For 13 crystals of space group I4/mmm that contain platinum, the table lists mean nearest-neighbour distance and formation energy as calculated at the PBEsol level in VASP. The mean atomic mass needs no calculation. I derived it from the formula of each crystal.

```
crystal      mean atomic mass (u)  mean nearest-neighbour distance (Å)  formation energy (eV/atom)
Ba3PtO4                      83.9                                2.289                     -2.1868
K2PtF4                       49.9                                2.232                     -1.8988
ZrPt2Si2                    107.5                                2.472                     -0.8917
Ta3Pt4                      189.0                                2.710                     -0.6705
Nb3Pt4                      151.3                                2.714                     -0.6014
V3Pt4                       133.3                                2.591                     -0.4126
TaAl2Pt                     107.5                                2.789                     -0.3128
Ga4Pt                        94.8                                2.536                     -0.3018
FeCoPt6                     160.7                                2.712                     -0.1175
CoPt2                       149.7                                2.597                     -0.0891
Mn2CoNi12Pt                  66.8                                2.464                     -0.0391
Pd3Pt5                      161.8                                2.755                     -0.0272
Pd5Pt3                      139.7                                2.747                     -0.0219
```

I find the largest value of mean nearest-neighbour distance for TaAl2Pt, 2.789 Å, and the smallest for K2PtF4, 2.232 Å. On the whole, the mean nearest-neighbour distance rises with the mean atomic mass, though not for every pair.

Ta3Pt4 and TaAl2Pt go against this: Ta3Pt4 has the higher mean atomic mass of the two (189.0 u against 107.5 u), yet its mean nearest-neighbour distance is smaller (2.710 Å against 2.789 Å). I find no consistent direction in mean nearest-neighbour distance as one element moves down its group: V3Pt4 2.591 Å, Nb3Pt4 2.714 Å, Ta3Pt4 2.710 Å.